Crystals that contain niobium and their calculated maximum instantaneous d-shell moment, Sommerfeld coefficient and quasiparticle mass enhancement

The maximum instantaneous d-shell moment, Sommerfeld coefficient and quasiparticle mass enhancement of 10 crystals that contain niobium, calculated at the PBEsol+DMFT level with w2dynamics, are listed in the table. Structural relaxation was performed separately, using r2SCAN, before the properties were computed. The DMFT results are for the paramagnetic state at 600 K. The mean atomic mass is not a calculated result but follows directly from the chemical formula.

```
crystal              max. instantaneous moment of a d shell (μB)  Sommerfeld coefficient γ (mJ/(K²·mol of atoms))  mass enhancement  mean atomic mass (u)
TaNbP2 (Pc)                                                 1.71                                              0.1             1.040                 83.95
Ta7NbN8 (P-6m2)                                             1.57                                              0.5             1.010                 91.98
NbAl10W (P312)                                              1.75                                              0.5             1.042                 45.55
Nb2V2Si4As3P (I4mm)                                         1.80                                              0.6             1.112                 54.65
TiNb2Si6 (C222)                                             1.71                                              0.6             1.074                 44.69
Nb2N (P-31m)                                                1.68                                              1.0             1.096                 66.61
NbSe (WC type)                                              1.75                                              2.1             1.143                 85.94
Hf5NbC3 (P31m)                                              1.70                                              2.1             1.019                113.49
NbNi (Pmma)                                                 1.76                                              3.5             1.280                 75.80
TiNbCo4 (Pmma)                                              1.77                                              6.2             1.460                 62.75
```

Crystals with a larger quasiparticle mass enhancement tend to show a larger Sommerfeld coefficient as well. This tendency is not followed by Nb2V2Si4As3P and Hf5NbC3. Although the quasiparticle mass enhancement of Nb2V2Si4As3P is larger (1.112 against 1.019), its Sommerfeld coefficient of 0.6 mJ/(K²·mol of atoms) is smaller than the 2.1 mJ/(K²·mol of atoms) of Hf5NbC3. With 6.2 mJ/(K²·mol of atoms), the Sommerfeld coefficient of TiNbCo4 is the largest in the set. The smallest Sommerfeld coefficient, 0.1 mJ/(K²·mol of atoms), is calculated for TaNbP2.